**Maximum atomic spin moment and gap between filled and empty levels of point defects in crystals that contain silicon**

Using GPAW with RPBE, we computed the maximum atomic spin moment and gap between filled and empty levels of 12 point defects in crystals that contain silicon. The table gives the values. We did not relax the structures again. They had been relaxed earlier with PBEsol.

| crystal | crystal structure | defect | max. spin moment of an atom (μB) | gap between filled and empty levels (eV) |
|---|---|---|---|---|
| SiO2 | P3_221 | Cu interstitial, cell of 28 atoms | 0.2 | 0.316 |
| SiGeSnN4 | Pm | Ge vacancy (site 2 of 2), cell of 27 atoms | 0.4 | 0.000 |
| Si5Ge4Sn3 | P3m1 | Si vacancy (site 4 of 5), cell of 35 atoms | 0.0 | 0.000 |
| Zr3Si3N8 | R3 | Zr vacancy, cell of 27 atoms | 0.2 | 0.105 |
| CoSi | R3 | 25% Fe, +1.6% biaxial strain in the (111) plane | 0.4 | 0.000 |
| SnSiO4 | P2_1 | P-doped, cell of 24 atoms | 0.3 | 1.348 |
| SiGe5N8 | I-4 | Ge vacancy (site 2 of 2), cell of 27 atoms | 0.3 | 0.099 |
| Si3Ge3N8 | Pm | Ge vacancy (site 3 of 3), cell of 27 atoms | 0.3 | 0.000 |
| Si2SnO6 | C2 | Sn vacancy, cell of 35 atoms | 0.5 | 0.525 |
| SiGeO4 | Pmmm | 25% Fe | 1.6 | 0.572 |
| In2SiGeO7 | Cm | In vacancy, cell of 32 atoms | 0.3 | 0.000 |
| SiSnSe2S2 | C2 | 25% Cl | 0.2 | 0.149 |

The 5 crystals that contain oxygen had a mean gap between filled and empty levels of 0.552 eV, the others one of 0.050 eV. In this table, the gap between filled and empty levels and the maximum atomic spin moment showed no clear relation to each other.